The density and mean nearest-neighbour distance shown here for 13 crystals that contain lead come from PBEsol calculations run in CP2K 2026.2. The mean atomic mass column comes straight from the chemical formula, not from the calculations.

```
crystal              structure  density (g/cm³)  mean nearest-neighbour distance (Å)  mean atomic mass (u)
Ti2SnPbO6                 P4mm              6.6                               1.9891                 51.76
LiPbF3        cubic perovskite              7.6                               2.1105                 54.23
Hf2SiPbO8                I-4m2              8.1                               1.8923                 60.02
Cd2PbF6                 I4/mmm              6.9                               2.3906                 60.67
BaTiSnPbO6                  Pm              7.4                               2.0974                 60.71
BaSn2PbO6               P4/mmm              7.8                               2.2541                 67.79
ZnHgPbS3                    C2              6.9                               2.4996                 94.89
Cs4CdPb3Br12             Im-3m              4.7                               3.1154                111.22
Pd3Pb2Se2                 R-3m              9.7                               2.6277                127.37
Ge2SnPb5C2                 R3m              8.5                               2.5828                132.40
Hg2Pb2TeSe3               Fmm2              6.8                               2.7783                147.51
HgPbTeSe                P4/mmm              8.7                               2.9849                153.59
Pb3BiN                   Pm-3m             10.3                               2.7819                168.92
```

There is a general tendency here: the mean nearest-neighbour distance is mostly larger where the mean atomic mass is higher. Hg2Pb2TeSe3 doesn't follow this tendency: its mean atomic mass is higher than that of Cs4CdPb3Br12 (147.51 u against 111.22 u), yet its mean nearest-neighbour distance is smaller (2.7783 Å against 3.1154 Å). Keep in mind that these results say nothing about whether each crystal can be made. Some are known only from calculations.